### Computed band gap and effective electron mass across crystals that contain tin

This table collects 9 crystals that contain tin. Their band gap and effective electron mass were calculated with GPAW at the GLLB-SC level. The geometries going into these calculations come from a prior relaxation with PBEsol. Keep in mind that the mean atomic mass comes from the chemical formula, not from the calculations.

\begin{tabular}{lrrr}
\hline
crystal & mean atomic mass (u) & band gap (eV) & electron mass (mₑ) \\
\hline
SnO2 (C2/c) & 50 & 3.401 & 0.352 \\
HfSi3GeSnN8 (Pm) & 40 & 3.536 & 0.399 \\
Si2Ge3Sn (I-4m2) & 65 & 0.502 & 0.214 \\
GeSnO4 (I4\_1/a) & 43 & 3.242 & 0.228 \\
SiGeSnN4 (I2\_12\_12\_1) & 39 & 3.125 & 0.261 \\
HfSnO4 (Pmc2\_1) & 60 & 5.279 & 0.672 \\
Cs4TiSnCl12 (P4/mmm) & 62 & 4.124 & 4.661 \\
HfSnS4 (I-4) & 71 & 2.897 & 0.619 \\
Si4GeSn (C222\_1) & 51 & 0.767 & 0.278 \\
\hline
\end{tabular}

As a rule of thumb for this set, the larger the effective electron mass, the larger the band gap, with some exceptions. The trend does not hold for HfSnS4 and SnO2. HfSnS4 has a larger effective electron mass than SnO2 (0.619 mₑ and 0.352 mₑ). Its band gap of 2.897 eV is still smaller than the 3.401 eV of SnO2. Of all entries, Si2Ge3Sn has the smallest band gap and HfSnO4 the largest, at 0.502 eV and 5.279 eV respectively.